Minimum direct gaps across crystals of space group P-3m1

The table below covers 14 crystals of space group P-3m1. The minimum direct gaps in it were calculated with mBJ, using VASP 6.6.1. One thing to keep in mind: the structures were relaxed beforehand with a different method, PBE. The mean atomic mass column is just worked out from the formula of each crystal.

```
crystal     mean atomic mass (u)  minimum direct gap (eV)
Ge2PbTe3                   122.5                      0.7
CdSn2S3                     74.3                      0.8
YSc2N3                      36.8                      1.6
Cs2PdC2                     79.3                      2.1
AlGaCu2O4                   36.0                      2.7
Sc2GaN3                     33.6                      2.8
HfTi2Pb3O9                  69.3                      3.0
Ti2SnPb3O9                  65.3                      3.2
Al2InN3                     35.1                      3.6
Cs4TaBiF12                  63.9                      4.0
Mg2ZnO3                     27.0                      4.9
Sc2O3                       27.6                      4.9
LuYAl2O6                    41.4                      5.7
SiGeO4                      27.5                      6.3
```

For minimum direct gap, the two ends are SiGeO4 at 6.3 eV and Ge2PbTe3 at 0.7 eV. There's a tendency here in the other direction. Where the mean atomic mass is higher, the minimum direct gap is usually smaller. If you compare HfTi2Pb3O9 with YSc2N3, it goes against the trend. HfTi2Pb3O9 has the higher mean atomic mass (69.3 u against 36.8 u), and still its minimum direct gap (3.0 eV) is larger than that of YSc2N3 (1.6 eV). Take the 7 crystals that contain oxygen. Their mean minimum direct gap is 4.4 eV. For the remaining crystals it's 2.2 eV.